Films with (100) faces that contain tungsten: mean nearest-neighbour distance, density of states near the Fermi level and surface energy

We calculated the mean nearest-neighbour distance, density of states near the Fermi level and surface energy of 12 films with (100) faces that contain tungsten with r2SCAN, using the unnamed code. The table shows the results.

| crystal | crystal structure | film | mean nearest-neighbour distance (Å) | DOS within 0.2 eV of the Fermi level (states/eV per atom) | surface energy (J/m²) |
|---|---|---|---|---|---|
| NbW8(100) | I4/mmm | 4.8 Å | 2.625 | 1.47 | 4.515 |
| NbW2Mo3(100) | C2/m | 4.7 Å | 2.602 | 1.18 | 4.077 |
| Ta2NbW5(100) | I4/mmm | 6.8 Å | 2.731 | 0.86 | 3.314 |
| W5Mo2(100) | Fmmm | 4.7 Å | 2.545 | 0.83 | 4.028 |
| WMo(100) | C2/m | 8.9 Å | 2.667 | 0.72 | 3.278 |
| WMoSi4(100) | Cmmm | 4.6 Å | 2.511 | 0.62 | 2.321 |
| WSiGe(100) | I4mm | 8.1 Å | 2.579 | 0.52 | 2.431 |
| VWN2(100) | Imm2 | 7.0 Å | 2.042 | 0.50 | 2.834 |
| TaW2Si6(100) | C2/m | 15.8 Å | 2.575 | 0.39 | 2.428 |
| NbW2CN2(100) | C2 | 12.1 Å | 2.125 | 0.34 | 3.178 |
| Ti5WC6(100) | C2/m | 12.8 Å | 2.108 | 0.21 | 1.781 |
| TiWO4(100) | Pmma | 3.9 Å | 1.850 | 0.15 | 0.754 |

The density of states near the Fermi level and the mean nearest-neighbour distance tend to rise together: a higher density of states near the Fermi level usually goes with a larger mean nearest-neighbour distance. The tendency does not hold for NbW8(100) and Ta2NbW5(100). Although the density of states near the Fermi level of NbW8(100) is higher (1.47 states/eV per atom against 0.86 states/eV per atom), its mean nearest-neighbour distance is smaller (2.625 Å against 2.731 Å).

Another exception is found for NbW2Mo3(100). With 1.18 states/eV per atom, its density of states near the Fermi level is higher than the 0.72 states/eV per atom of WMo(100), but its mean nearest-neighbour distance (2.602 Å) is smaller than that of WMo(100) (2.667 Å). The largest mean nearest-neighbour distance belongs to Ta2NbW5(100), at 2.731 Å, while TiWO4(100) has the smallest, at 1.850 Å.